Point defects in crystals that contain tellurium, defect formation energy and gap between filled and empty levels

The table lists defect formation energy and gap between filled and empty levels for 8 point defects in crystals that contain tellurium, all computed with r2SCAN in VASP.

| crystal | crystal structure | defect | defect formation energy (eV) | gap between filled and empty levels (eV) |
|---|---|---|---|---|
| Mg2Zn3TeSe4 | R3m | Te-on-Se antisite (site 4 of 4), cell of 40 atoms | 1.05 | 1.18 |
| ZnCdTe2 | P-4m2 | Te-on-Cd antisite, cell of 32 atoms | 2.60 | 1.07 |
| ZnCd2Hg3Te3S3 | Cm | Te-on-Hg antisite (site 2 of 2), cell of 36 atoms | 1.83 | 0.11 |
| Tl2HgSiTe4 | I-42m | H interstitial, cell of 33 atoms | 0.87 | 0.05 |
| Pb4TeS3 | Amm2 | Pb vacancy (site 1 of 3), cell of 31 atoms | 2.43 | 0.00 |
| Mg2Cd3Te3Se2 | Cm | Mg vacancy (next to 3 Se and 1 Te), cell of 29 atoms | 4.67 | 0.00 |
| AlGaAg2Te4 | I-4 | Ag vacancy (site 2 of 2), cell of 31 atoms | 0.84 | 0.00 |
| Hg6Te3Se2S | P3m1 | S-on-Se antisite (site 2 of 2), cell of 36 atoms | 0.19 | 0.00 |

Mean gap between filled and empty levels: 0.79 eV for the 3 crystals that contain zinc, 0.01 eV for the others. Sorting by the defect formation energy does not sort the gap between filled and empty levels in any clear way. Only neutral defects are considered, and their energies assume atoms are exchanged with the pure elements.